Crystals that contain nitrogen, with computed density, effective electron mass and effective hole mass

Calculations with vdW-DF-cx in SIESTA 5.4.2 were carried out for 9 crystals that contain nitrogen, and the resulting density, effective electron mass and effective hole mass are tabulated below.

| crystal | density (g/cm³) | electron mass (mₑ) | hole mass (mₑ) |
|---|---|---|---|
| HfPbN2 (P4/nmm) | 10.7 | 0.206 | 0.2 |
| YScIn2N4 (R3m) | 6.8 | 0.355 | 0.4 |
| Ga3P2N (Cmc2_1) | 4.6 | 0.128 | 0.3 |
| GaBN2 (P-6m2) | 3.8 | 0.783 | 0.5 |
| Sc2AlN3 (I-4m2) | 3.4 | 0.643 | 4.6 |
| AlN (wurtzite) | 3.2 | 0.359 | 0.6 |
| ScB2N3 (Fmm2) | 3.1 | 0.493 | 1.0 |
| MgCN2 (R-3m) | 2.4 | 0.956 | 1.2 |
| Li4SiPCN3 (Amm2) | 1.4 | 0.585 | 0.9 |

At one end of the range lies HfPbN2, whose density of 10.7 g/cm³ is the highest in the table. At the other end lies Li4SiPCN3, with 1.4 g/cm³. On the whole, a larger effective hole mass is accompanied by a lower density, though some exceptions occur. If Sc2AlN3 is compared with Li4SiPCN3, the tendency is seen to be reversed. The effective hole mass of Sc2AlN3 (4.6 mₑ) is larger than that of Li4SiPCN3 (0.9 mₑ), whereas its density (3.4 g/cm³) is higher than that of Li4SiPCN3 (1.4 g/cm³).